**Table of Fermi velocity and density of states near the Fermi level for crystals that contain hydrogen**

For 6 crystals that contain hydrogen we calculated the Fermi velocity and density of states near the Fermi level with LDA, using Quantum ESPRESSO 7.5, and the results are collected in the following table. All structures used here had first been relaxed with PBEsol. Note for the mean atomic mass: it comes from the formula alone, not from the calculations.

| crystal | structure | mean atomic mass (u) | mean Fermi velocity (×10⁵ m/s) | DOS within 0.2 eV of the Fermi level (states/eV per atom) |
|---|---|---|---|---|
| TaCrH | Amm2 | 77.98 | 3.8 | 0.62 |
| TaNiH | Amm2 | 80.22 | 4.4 | 0.67 |
| TaMnH | Amm2 | 78.97 | 4.5 | 0.55 |
| TaVH | Cm | 77.63 | 4.5 | 0.62 |
| LaH2 | fluorite | 46.98 | 5.1 | 0.32 |
| CsTlH2 | R-3m | 84.83 | 6.2 | 0.18 |

The Fermi velocity spans from 3.8 ×10⁵ m/s for TaCrH to 6.2 ×10⁵ m/s for CsTlH2. On the whole, the density of states near the Fermi level goes down as the Fermi velocity goes up: where the Fermi velocity is higher, the density of states near the Fermi level tends to be lower. The tendency does not hold everywhere. Compare TaNiH and TaCrH: the Fermi velocity is 4.4 ×10⁵ m/s for TaNiH and 3.8 ×10⁵ m/s for TaCrH, while the density of states near the Fermi level is 0.67 states/eV per atom for TaNiH and 0.62 states/eV per atom for TaCrH, so the density of states near the Fermi level of TaNiH is higher.